# Computed work function and density of states near the Fermi level for films with (10-10) faces

For 14 films with (10-10) faces, the work function and density of states near the Fermi level were calculated with revPBE using SIESTA, and the results are given in the table. The crystal structures had previously been relaxed with PBEsol.

```
crystal          crystal structure                    film  work function (eV)  DOS within 0.2 eV of the Fermi level (states/eV per atom)
ZrN(10-10)               NiAs type                   5.5 Å                3.20                                                        0.2
Pd2Si(10-10)                 P-62m                  22.4 Å                4.42                                                        0.2
CrTe(10-10)              NiAs type                   3.5 Å                4.32                                                        0.3
Ta2NbC3(10-10)               P-3m1                   8.2 Å                3.82                                                        0.3
AlCu(10-10)                   R-3m                   5.6 Å                4.11                                                        0.4
Ti3CN2(10-10)                P-3m1                  10.4 Å                3.39                                                        0.4
Ta3Nb2N5(10-10)                  –  8 Å, Nb at the surface                3.52                                                        0.4
Ta3Ru2N5(10-10)                  –  8 Å, Ru at the surface                4.33                                                        0.5
TiMoN2(10-10)                P-3m1                   9.8 Å                3.78                                                        0.5
Al2CuIr(10-10)              P6_3mc                   3.6 Å                4.10                                                        0.5
Nb2N(10-10)                  P-31m                   9.1 Å                3.19                                                        0.7
Ta3W2N5(10-10)                   –   8 Å, W at the surface                4.12                                                        0.8
AlCo(10-10)                   R-3m                   5.4 Å                3.93                                                        0.9
IrMo(10-10)                   R-3m                   4.7 Å                4.27                                                        0.9
```

A clear correlation between density of states near the Fermi level and work function is not found in the present data. For the remaining crystals the mean work function is 4.14 eV, whereas for the 7 crystals that contain nitrogen it is 3.65 eV. The largest work function in the table is found for Pd2Si(10-10) (4.42 eV), and the smallest work function for Nb2N(10-10) (3.19 eV).